## Shear modulus, elastic constant C11 and Poisson's ratio for crystals that contain magnesium

This page collects calculated shear modulus, elastic constant C11 and Poisson's ratio for 9 crystals that contain magnesium. The calculations used PBEsol as implemented in VASP 6.6.1.

```
crystal            structure  shear modulus (GPa)  C11 (GPa)  Poisson's ratio
Mg2HfTiO6             P4/mmm                 84.7     294.45             0.30
MgGaIn2                I-4m2                  9.7      57.36             0.41
MgGeSe3                  R-3                 21.4     102.63             0.34
MgS                      R3m                 18.1      85.56             0.36
MgAg2            cubic Laves                 29.8     110.16             0.34
MgSn2Br6               P-31m                 10.8      43.91             0.35
MgCd3Te2S2               R3m                 14.3      70.27             0.36
MgAgF3      cubic perovskite                 40.1     163.47             0.31
Mg5HgO6               P4/mmm                 70.9     289.97             0.29
```

Mg2HfTiO6 has the highest elastic constant C11, at 294.45 GPa. MgSn2Br6 has the lowest, at 43.91 GPa. There is a general tendency for the shear modulus to be higher in crystals where the elastic constant C11 is higher. The tendency does not hold for MgGaIn2 and MgSn2Br6. With an elastic constant C11 of 57.36 GPa against 43.91 GPa, MgGaIn2 still has a shear modulus of 9.7 GPa, which is lower than the 10.8 GPa of MgSn2Br6.